Calculated onset of strong absorption, reflectance at 589 nm and effective electron mass of crystals of space group C2/m that contain oxygen

For 6 crystals of space group C2/m that contain oxygen, the onset of strong absorption, reflectance at 589 nm and effective electron mass were calculated in VASP 6.6.1 at the PBEsol level and are listed in the table.

```
crystal,onset of absorption above 10 per μm (eV),reflectance at 589 nm (%),electron mass (mₑ)
ZrW2O8,3.5,14.79,0.79
Ta2O5,3.8,12.97,0.72
Sc2Ge2O7,4.8,11.71,0.59
Sc2AlAg3O6,2.7,22.51,0.55
ScAl2Ag3O6,2.8,22.48,0.51
Ba2TaBiO6,3.2,19.90,0.47
```

The order by onset of strong absorption is the exact reverse of the order by reflectance at 589 nm, without exception. Across the table the reflectance at 589 nm ranges from 11.71 % for Sc2Ge2O7 to 22.51 % for Sc2AlAg3O6.